**Table of electron affinity, band gap and ionisation energy for films with (110) faces**

Using PySCF at the PW91 level, the electron affinity, band gap and ionisation energy were obtained for 8 films with (110) faces. They are listed below. The geometries used here come from relaxations with PBEsol.

```json
[
  {"crystal": "HgTe(110)", "crystal structure": "zinc blende", "film": "4.6 Å", "electron affinity (eV)": 3.6, "band gap (eV)": 1.399, "ionisation energy (eV)": 4.96},
  {"crystal": "SnS(110)", "crystal structure": "rock salt", "film": "8.1 Å", "electron affinity (eV)": 3.7, "band gap (eV)": 0.887, "ionisation energy (eV)": 4.63},
  {"crystal": "CdS(110)", "crystal structure": "zinc blende", "film": "12.4 Å", "electron affinity (eV)": 4.4, "band gap (eV)": 1.575, "ionisation energy (eV)": 6.02},
  {"crystal": "HgS(110)", "crystal structure": "zinc blende", "film": "6.2 Å", "electron affinity (eV)": 4.5, "band gap (eV)": 0.978, "ionisation energy (eV)": 5.45},
  {"crystal": "AgCl(110)", "crystal structure": "rock salt", "film": "9.6 Å", "electron affinity (eV)": 4.6, "band gap (eV)": 0.853, "ionisation energy (eV)": 5.48},
  {"crystal": "SnSe2(110)", "crystal structure": "I-42d", "film": "8.2 Å", "electron affinity (eV)": 4.7, "band gap (eV)": 1.127, "ionisation energy (eV)": 5.85},
  {"crystal": "AlP(110)", "crystal structure": "zinc blende", "film": "5.8 Å", "electron affinity (eV)": 5.2, "band gap (eV)": 0.374, "ionisation energy (eV)": 5.60},
  {"crystal": "BN(110)", "crystal structure": "zinc blende", "film": "3.8 Å", "electron affinity (eV)": 5.8, "band gap (eV)": 0.554, "ionisation energy (eV)": 6.37}
]
```

The extremes of band gap are CdS(110) with 1.575 eV and AlP(110) with 0.374 eV. Crystals with a larger band gap mostly have a smaller electron affinity. The tendency does not hold for SnSe2(110) and SnS(110). Although SnSe2(110) has the larger band gap of the two (1.127 eV, 0.887 eV), its electron affinity of 4.7 eV is larger than the 3.7 eV of SnS(110).